**Worked example: net spin moment per atom and elastic constant C44 of crystals that contain iron**

Consider 10 crystals that contain iron. For each of them, net spin moment per atom and elastic constant C44 were calculated with PBE, using GPAW, and the results are collected in the table.

```
crystal	net moment per atom (μB)	C44 (GPa)
Fe3Pt (Cu3Au type)	2.1	61.1
FeRh (CsCl type)	2.1	106.2
Fe3Sb (Cu3Au type)	1.9	77.5
FeCo3 (Cu3Au type)	1.9	131.5
FePd (CsCl type)	1.7	67.5
Fe4C (Pm-3m)	1.6	28.8
AlFe3 (Fm-3m)	1.5	142.3
FePd3 (Cu3Au type)	1.1	93.9
MnGaFePt (F-43m)	1.0	110.7
FeCu3 (Cu3Au type)	0.7	41.8
```

If the crystals are sorted by net spin moment per atom, the elastic constant C44 column does not follow in any clear way. Of all entries, AlFe3 shows the highest elastic constant C44 (142.3 GPa), while Fe4C shows the lowest (28.8 GPa).